### Computed density and volume per atom in crystals of two elements

For this exercise I calculated the density and volume per atom of 10 crystals of two elements with PBE, running VASP, and collected the results in the table below. Unlike the other columns, the mean atomic mass needs no calculation beyond the formula.

| crystal | structure | density (g/cm³) | mean atomic mass (u) | volume per atom (Å³) |
|---|---|---|---|---|
| Rb3N | ReO3 type | 2.2 | 68 | 52.07 |
| SnTe | Cccm | 4.8 | 123 | 42.41 |
| ZnSe4 | Im-3m | 5.4 | 76 | 23.29 |
| PdGe | Pm-3m | 7.4 | 90 | 20.05 |
| AgAu3 | Cu3Au type | 16.2 | 175 | 17.86 |
| Ag2Pt | cubic Laves | 13.0 | 137 | 17.52 |
| AgSi | R-3m | 6.8 | 68 | 16.67 |
| RuW3 | Cu3Au type | 17.2 | 163 | 15.72 |
| Mn2Ni | antifluorite | 6.1 | 56 | 15.31 |
| Si3C2 | P-6m2 | 3.4 | 22 | 10.62 |

- Of all entries, RuW3 has the highest density, at 17.2 g/cm³, and Rb3N the lowest, at 2.2 g/cm³.
- Crystals with a higher mean atomic mass mostly have a higher density as well.
- Compare SnTe with AgSi: with mean atomic mass values of 123 u and 68 u, the mean atomic mass of SnTe is higher. Its density, however, is lower, at 4.8 g/cm³ against 6.8 g/cm³.
- SnTe is less dense than AgSi even though its atoms are heavier. The reason is that they take up more room: 42.41 Å³ per atom against 16.67 Å³. Since density is the mean atomic mass divided by the volume per atom, this explains it fully.
- I split the table into the 3 crystals that contain silver and the remaining ones. Their mean densities are 12.0 g/cm³ and 6.6 g/cm³.